Below are 9 crystals of space group R-3m with their volume per atom, band gap and effective electron mass. The values come from PBE+D3(BJ) calculations run in CP2K. With PBE+D3(BJ), calculated band gaps tend to come out smaller than measured values.

```json
[
  {"crystal": "CsCuF2", "volume per atom (Å³)": 17.73, "band gap (eV)": 0.5, "electron mass (mₑ)": 0.58},
  {"crystal": "AlP", "volume per atom (Å³)": 20.83, "band gap (eV)": 0.7, "electron mass (mₑ)": 0.21},
  {"crystal": "NaInCl4", "volume per atom (Å³)": 24.00, "band gap (eV)": 1.7, "electron mass (mₑ)": 0.45},
  {"crystal": "CsAuF2", "volume per atom (Å³)": 20.35, "band gap (eV)": 0.4, "electron mass (mₑ)": 0.52},
  {"crystal": "GaP", "volume per atom (Å³)": 20.41, "band gap (eV)": 0.8, "electron mass (mₑ)": 0.26},
  {"crystal": "NaIF2", "volume per atom (Å³)": 22.07, "band gap (eV)": 2.2, "electron mass (mₑ)": 0.78},
  {"crystal": "CsAgF2", "volume per atom (Å³)": 20.36, "band gap (eV)": 1.9, "electron mass (mₑ)": 0.46},
  {"crystal": "RbIF2", "volume per atom (Å³)": 25.36, "band gap (eV)": 2.4, "electron mass (mₑ)": 1.66},
  {"crystal": "Sr2NF", "volume per atom (Å³)": 18.92, "band gap (eV)": 1.6, "electron mass (mₑ)": 0.33}
]
```

Crystals with a larger volume per atom tend to have a larger band gap as well. AlP and CsAgF2 go against this. Although AlP has the larger volume per atom of the two (20.83 Å³ and 20.36 Å³), its band gap of 0.7 eV is smaller than the 1.9 eV of CsAgF2.

Consider CsCuF2 0.5 eV, CsAgF2 1.9 eV, CsAuF2 0.4 eV. Going down the group, the band gap changes without a single direction. With 20.41 Å³ and 20.36 Å³, GaP and CsAgF2 have almost equal volumes per atom. Their band gaps, 0.8 eV and 1.9 eV, are clearly apart. The band gap ranges from 0.4 eV for CsAuF2 to 2.4 eV for RbIF2.